Calculations with MACE-MPA-0+D3(BJ) in MACE give the mean nearest-neighbour distance, density and formation energy shown here. The set holds 8 crystals of space group Pmm2. Unlike the other values, the mean atomic mass is not computed. It is read off the formula.

<table>
<tr><th>crystal</th><th>mean nearest-neighbour distance (Å)</th><th>density (g/cm³)</th><th>mean atomic mass (u)</th><th>formation energy (eV/atom)</th></tr>
<tr><td>Si3GeSn4O16</td><td>1.841</td><td>5.9</td><td>36.99</td><td>-2.18</td></tr>
<tr><td>ZnSn3O4</td><td>2.117</td><td>5.6</td><td>60.69</td><td>-1.38</td></tr>
<tr><td>Ba2HfTiO6</td><td>2.148</td><td>7.1</td><td>59.70</td><td>-3.46</td></tr>
<tr><td>Ba2ScNbO6</td><td>2.168</td><td>5.9</td><td>50.85</td><td>-3.25</td></tr>
<tr><td>Ga4As3P</td><td>2.408</td><td>5.0</td><td>66.83</td><td>-0.34</td></tr>
<tr><td>Al4As3P</td><td>2.409</td><td>3.4</td><td>45.46</td><td>-0.46</td></tr>
<tr><td>In4As3P</td><td>2.603</td><td>5.3</td><td>89.38</td><td>-0.18</td></tr>
<tr><td>CdHg3Br8</td><td>2.660</td><td>5.6</td><td>112.78</td><td>-0.80</td></tr>
</table>

In4As3P has the highest formation energy in the table, at -0.18 eV/atom. Ba2HfTiO6 has the lowest formation energy, at -3.46 eV/atom. As a rule, a higher density goes with a lower formation energy. Some crystals may not follow it.

Take In4As3P and Al4As3P. In4As3P has the higher density, 5.3 g/cm³ against 3.4 g/cm³. But its formation energy is higher, -0.18 eV/atom against -0.46 eV/atom. Of the crystals listed, 4 contain oxygen. On average their formation energy is -2.57 eV/atom, against -0.45 eV/atom for the rest. Here is a group series: Al4As3P -0.46 eV/atom, Ga4As3P -0.34 eV/atom, In4As3P -0.18 eV/atom. The formation energy increases from each crystal to the next.

These results say nothing about whether the crystals can all be made. Some are known only on paper.